Ionisation energy, band gap and electron affinity of sheets that contain sulfur

Using rVV10 as implemented in the unnamed plane-wave code, we obtain the ionisation energy, band gap and electron affinity of 11 sheets that contain sulfur, shown in the table.

| crystal | form | ionisation energy (eV) | band gap (eV) | electron affinity (eV) |
|---|---|---|---|---|
| MoSeS | single layer | 5.7 | 1.5 | 4.2 |
| GeS | 5 layers | 5.1 | 1.4 | 3.7 |
| GaS | 3 layers | 5.9 | 1.4 | 4.5 |
| SnS | 2 layers | 4.7 | 1.2 | 3.5 |
| AgBP2S6 | 2 layers | 5.8 | 1.2 | 4.7 |
| Sb4Se3S3 | single layer | 5.3 | 0.8 | 4.5 |
| InS | 3 layers | 6.1 | 0.8 | 5.3 |
| As2Te2S | parallel, Te over As | 5.1 | 0.7 | 4.4 |
| GeSnBi4S8 | 2 layers | 6.1 | 0.6 | 5.4 |
| Bi4Sb2Te8S | 2 layers | 5.2 | 0.4 | 4.8 |
| Nb2Sn3S10 | 2 layers | 6.2 | 0.4 | 5.8 |

The data show a broad trend in which the electron affinity is smaller where the band gap is larger. AgBP2S6 departs from this trend: its band gap is larger than that of As2Te2S (1.2 eV against 0.7 eV), yet its electron affinity is larger (4.7 eV against 4.4 eV).